# Gap between filled and empty levels and defect formation energy for a set of oxygen interstitials in crystals that contain oxygen

This section reports the gap between filled and empty levels and defect formation energy of 11 oxygen interstitials in crystals that contain oxygen. The values were computed at the PBE level using VASP.

```
crystal  crystal structure                                                                      defect  gap between filled and empty levels (eV)  defect formation energy (eV)
BeO               wurtzite  O interstitial, +2.4% biaxial strain in the (0001) plane, cell of 37 atoms                                       5.7                           8.7
MgO               wurtzite                                            O interstitial, cell of 37 atoms                                       3.2                           6.8
ZnGa2O4             spinel                                            O interstitial, cell of 29 atoms                                       1.3                           2.4
Al2O3                 C2/m                                            O interstitial, cell of 61 atoms                                       3.8                           2.3
Ga4GeO8               C2/m                                            O interstitial, cell of 27 atoms                                       1.4                           2.1
ZrHfO4                P2_1                                            O interstitial, cell of 25 atoms                                       3.5                           1.6
LiCoO2                R-3m    O interstitial, +2% biaxial strain in the (0001) plane, cell of 29 atoms                                       0.9                           1.5
ScInO3            P6_3/mmc                                            O interstitial, cell of 31 atoms                                       2.1                           1.4
ZrTi3O8                 Cm                                            O interstitial, cell of 49 atoms                                       2.3                           1.1
Bi2SeO2             I4/mmm                                            O interstitial, cell of 26 atoms                                       0.4                          -0.4
V2Cr2O7               C2/m                                            O interstitial, cell of 34 atoms                                       0.0                          -0.4
```

The defect formation energy and the gap between filled and empty levels tend to increase together. The tendency does not hold for the O interstitial in ZnGa2O4 and the O interstitial in ZrHfO4: the O interstitial in ZnGa2O4 has the higher defect formation energy, 2.4 eV against 1.6 eV, but a smaller gap between filled and empty levels, 1.3 eV against 3.5 eV.

Only neutral defects are considered. The energies assume that atoms are exchanged with the pure elements.